Computed maximum gap near the Fermi level, change in volume per atom and distance to the site's neighbours of selected point defects in crystals that contain lead

Below are the maximum gap near the Fermi level, change in volume per atom and distance to the site's neighbours of 10 point defects in crystals that contain lead, each obtained from a rev-vdW-DF2 calculation in Quantum ESPRESSO 7.5.

| crystal | crystal structure | defect | max. gap near the Fermi level (eV) | change in volume (%) | mean distance to neighbours (Å) |
|---|---|---|---|---|---|
| Pb4Se3S | Pmm2 | 8.33% I | 0.33 | 1.639 | 3.3161 |
| PbSe | rock salt | 25% I | 0.43 | 7.740 | 3.2312 |
| PbS | P6_3mc | Cl-doped, cell of 36 atoms | 0.23 | -0.197 | 3.1415 |
| CdPbSeS | P3m1 | Tl-doped, cell of 36 atoms | 0.41 | 0.805 | 2.9698 |
| ZnPbS2 | R3m | Br-doped, cell of 28 atoms | 0.93 | 2.061 | 2.7233 |
| GePbPBr | Pmn2_1 | 12.5% Al | 0.28 | -0.509 | 2.3978 |
| Sn2PbO3 | P4/nmm | Bi-doped, cell of 24 atoms | 0.30 | -3.039 | 2.2875 |
| PbO | P4/nmm | Sn-doped, cell of 32 atoms | 1.22 | -0.647 | 2.2171 |
| SnPb3O4 | P4mm | Sb-doped, cell of 32 atoms | 0.94 | -2.482 | 2.1289 |
| MgPb3O4 | P4mm | Sb-doped, cell of 32 atoms | 1.70 | -3.106 | 2.0976 |

Sb-doped MgPb3O4 sits at the bottom in change in volume per atom with -3.106 %. PbSe with 25% I sits at the top with 7.740 %. Where the distance to the site's neighbours is larger, the change in volume per atom is usually larger too.

Cl-doped PbS runs against this: its distance to the site's neighbours is larger than that of Br-doped ZnPbS2 (3.1415 Å against 2.7233 Å), yet its change in volume per atom is smaller (-0.197 % against 2.061 %). Averaged over the 3 crystals that contain selenium, the change in volume per atom is 3.395 %. Averaged over the others, it is -1.131 %.